What follows is a table of 7 point defects in crystals that contain germanium, each given with its maximum atomic spin moment and maximum gap near the Fermi level. None of these figures was measured: they come from calculations with PBE+D3(BJ), carried out in GPAW 26.7.0. Relaxation of the crystal structures preceded these calculations and was carried out with PBE.

| crystal | crystal structure | defect | max. spin moment of an atom (μB) | max. gap near the Fermi level (eV) |
|---|---|---|---|---|
| SiGeO4 | Pnc2 | Ga-doped, cell of 24 atoms | 0.1 | 2.936 |
| Si2GeN4 | Pm | C-doped, cell of 28 atoms | 0.2 | 2.320 |
| GeC | wurtzite | H interstitial, cell of 49 atoms | 0.2 | 1.545 |
| Si3Ge3N8 | R-3m | Si vacancy (6-fold site), cell of 27 atoms | 0.2 | 0.845 |
| Mg2GeO4 | P-3m1 | P-doped, cell of 28 atoms | 0.3 | 0.646 |
| GeO2 | Pa-3 | Ge vacancy, cell of 23 atoms | 0.3 | 0.921 |
| Si5GeN8 | I-4 | B-doped, cell of 28 atoms | 0.0 | 3.495 |

The largest maximum gap near the Fermi level in the table belongs to B-doped Si5GeN8 (3.495 eV), the smallest to P-doped Mg2GeO4 (0.646 eV). Where the maximum atomic spin moment is larger, the maximum gap near the Fermi level is generally smaller. The tendency does not hold everywhere. For the Ge vacancy in GeO2, the maximum atomic spin moment is 0.3 μB, above the 0.2 μB of the Si vacancy in Si3Ge3N8, but the maximum gap near the Fermi level of the Ge vacancy in GeO2, 0.921 eV, is larger than that of the Si vacancy in Si3Ge3N8, 0.845 eV. Averaged over the 4 crystals that contain silicon, the maximum gap near the Fermi level is 2.399 eV. For the remainder, the average is 1.037 eV.